## Films with (11-20) faces that contain sulfur: surface energy, electron affinity, mean nearest-neighbour distance and ionisation energy

This table covers 13 films with (11-20) faces that contain sulfur. For each one it gives the surface energy, electron affinity, mean nearest-neighbour distance and ionisation energy. We calculated these with r2SCAN, using VASP 6.6.1.

| crystal | crystal structure | film | surface energy (J/m²) | electron affinity (eV) | mean nearest-neighbour distance (Å) | ionisation energy (eV) |
|---|---|---|---|---|---|---|
| Ca3SeS2(11-20) | P-6m2 | 10.0 Å | 0.873 | 2.141 | 2.756 | 4.596 |
| MgS2(11-20) | R-3m | 9.8 Å | 0.681 | 3.725 | 2.227 | 5.183 |
| Pb3Se2S(11-20) | P-3m1 | 6.4 Å | 0.597 | 4.324 | 2.845 | 4.400 |
| Pb2TeS(11-20) | R-3m | 6.5 Å | 0.533 | 4.393 | 2.929 | 4.463 |
| CdZnS2(11-20) | P3m1 | 5.9 Å | 0.432 | 3.628 | 2.335 | 6.330 |
| Cd4HgS5(11-20) | R3m | 8.3 Å | 0.401 | 4.341 | 2.486 | 6.129 |
| Zn3SeS2(11-20) | P3m1 | 3.9 Å | 0.388 | 3.030 | 2.270 | 6.243 |
| CdS(11-20) | wurtzite | 4.1 Å | 0.378 | 3.651 | 2.468 | 6.411 |
| CdHgSeS(11-20) | R3m | 6.5 Å | 0.329 | 4.292 | 2.534 | 5.786 |
| Zn2BeSeS2(11-20) | P3m1 | 3.7 Å | 0.314 | 2.751 | 2.157 | 6.515 |
| ZnHgS2(11-20) | R3m | 7.9 Å | 0.290 | 4.377 | 2.341 | 6.120 |
| Cd4Te2SeS(11-20) | R3m | 8.8 Å | 0.259 | 3.998 | 2.641 | 5.769 |
| CdHgTeS(11-20) | R3m | 6.7 Å | 0.239 | 3.995 | 2.590 | 5.528 |

The largest mean nearest-neighbour distance belongs to Pb2TeS(11-20), with 2.929 Å. The smallest mean nearest-neighbour distance belongs to Zn2BeSeS2(11-20), with 2.157 Å. The mean nearest-neighbour distance and the ionisation energy tend to move in opposite directions. A crystal with a larger mean nearest-neighbour distance usually has a lower ionisation energy. Cd4HgS5(11-20) and MgS2(11-20) go against this trend. The mean nearest-neighbour distance of Cd4HgS5(11-20) is larger (2.486 Å against 2.227 Å). But its ionisation energy is higher (6.129 eV against 5.183 eV).